Single layers: calculated net spin moment per atom and band gap

For 7 single layers I calculated the net spin moment per atom and band gap with PBE in FLEUR. The results are in the table that follows. I did not relax the structures in this step. They had been relaxed with PBEsol beforehand.

| crystal | net moment per atom (μB) | band gap (eV) |
|---|---|---|
| Ta2NbVTeSe7 | 0.2 | 0.00 |
| VMn2SbS5 | 1.2 | 0.00 |
| MnPSe3 | 0.9 | 0.00 |
| CrSnTe3 | 0.6 | 0.17 |
| MnBi2Se4 | 0.7 | 0.64 |
| NiBrCl | 0.7 | 0.85 |
| MnBi2S4 | 0.7 | 0.90 |

There is no consistent pattern linking net spin moment per atom to band gap among these entries.